### Results for crystals that contain ruthenium: Fermi velocity, formation energy and density

This step of the workflow collects the Fermi velocity, formation energy and density of 6 crystals that contain ruthenium, each calculated with WC using Quantum ESPRESSO 7.5.

```
crystal   structure  mean Fermi velocity (×10⁵ m/s)  formation energy (eV/atom)  density (g/cm³)
TiRuSi2      P4/mmm                            4.55                     -0.5033            6.371
ZrRuSi2      P4/mmm                            5.07                     -0.4585            6.906
RuSi2      fluorite                            5.54                     -0.2845            5.814
TaRu3    Cu3Au type                            4.88                     -0.1802           13.953
NiIrRu2        P3m1                            3.95                      0.0257           14.475
NiPtRu2        P3m1                            3.28                      0.0367           14.274
```

In this table, a higher density mostly goes along with a lower Fermi velocity. One exception is ZrRuSi2 compared with TiRuSi2: its density is higher, 6.906 g/cm³ against 6.371 g/cm³, but its Fermi velocity of 5.07 ×10⁵ m/s is higher than the 4.55 ×10⁵ m/s of TiRuSi2. The two ends of the Fermi velocity column are RuSi2, whose value of 5.54 ×10⁵ m/s is the highest, and NiPtRu2, whose value of 3.28 ×10⁵ m/s is the lowest. Among the crystals, 3 contain silicon. Their mean Fermi velocity is 5.05 ×10⁵ m/s, compared with 4.04 ×10⁵ m/s for the remaining ones.